## Crystals that contain niobium and their density and volume per atom

For 10 crystals that contain niobium, the density and volume per atom given below were obtained from PET-OMat-S+D3(BJ) calculations carried out in UPET.

```
crystal       structure  density (g/cm³)  volume per atom (Å³)
NbAlO4            P-4m2             5.07                  10.0
LiNbO3              R3c             4.58                  10.7
Li2NbBiO6           R-3             5.98                  11.4
Ta2NbPO10          Pmm2             6.57                  11.7
NaNbO3              R3c             4.44                  12.2
TaNb2PO10           P-4             5.11                  12.9
NbInC2           P6_3mc             6.27                  15.4
NbCoSn     half-Heusler             8.69                  17.2
NbSe2Br2            P-1             5.39                  25.3
Nb2Br5Cl3            Cm             4.15                  27.7
```

With 8.69 g/cm³, NbCoSn has the highest density of all entries, whereas the density of Nb2Br5Cl3, 4.15 g/cm³, is the lowest. Within this set, the density gives no useful indication of the volume per atom. The relation used here is that density is mean atomic mass divided by volume per atom. The factor 1.6605 converts from u/Å³ to g/cm³.